## Crystals that contain zirconium compared by mean nearest-neighbour distance and density

We calculated the mean nearest-neighbour distance and density of 8 crystals that contain zirconium with PET-OMat-S, using UPET, and collected the results in the table below.

| crystal | structure | mean nearest-neighbour distance (Å) | density (g/cm³) |
|---|---|---|---|
| ZrHfPd2Sn2 | P-4m2 | 2.7561 | 9.23 |
| ZrHfSi2 | Pmmm | 2.7208 | 7.52 |
| Zr2HfWSi4 | Pm | 2.5693 | 8.22 |
| Zr3NiSi4 | Pm | 2.5095 | 5.55 |
| Zr2NbC | P6_3/mmc | 2.5010 | 6.86 |
| Zr2Ni4PdIrSi8 | Pm | 2.3817 | 6.81 |
| ZrNbO4 | P4/mmm | 2.1953 | 6.27 |
| ZrSi3Ge3C | R3m | 2.1364 | 4.43 |

The density and the mean nearest-neighbour distance mostly move together here. A crystal with a higher density usually also has a larger mean nearest-neighbour distance. The trend does not hold for Zr2Ni4PdIrSi8 and Zr3NiSi4. The density is 6.81 g/cm³ for Zr2Ni4PdIrSi8 and 5.55 g/cm³ for Zr3NiSi4, while the mean nearest-neighbour distance is 2.3817 Å for Zr2Ni4PdIrSi8, which is smaller than the 2.5095 Å of Zr3NiSi4.